This section reports calculated lattice parameter a and minimum direct gap for 11 crystals with the half-Heusler structure. All values come from PBEsol calculations carried out in Quantum ESPRESSO 7.5.

| crystal | a (Å) | minimum direct gap (eV) |
|---|---|---|
| CsNaSe | 7.746 | 2.0 |
| ScPtSb | 6.307 | 0.9 |
| CdHF | 5.295 | 2.1 |
| TiCoBi | 5.956 | 1.6 |
| SnNF | 5.222 | 0.4 |
| LiInC | 5.356 | 0.2 |
| NbRhPb | 6.216 | 1.0 |
| NbRuBi | 6.240 | 1.5 |
| TaCoSi | 5.571 | 1.6 |
| TaRuSb | 6.125 | 1.8 |
| LiAlC | 4.889 | 3.4 |

The minimum direct gap ranges from 0.2 eV for LiInC up to 3.4 eV for LiAlC. The minimum direct gap and the lattice parameter a do not appear to be related in any consistent way here.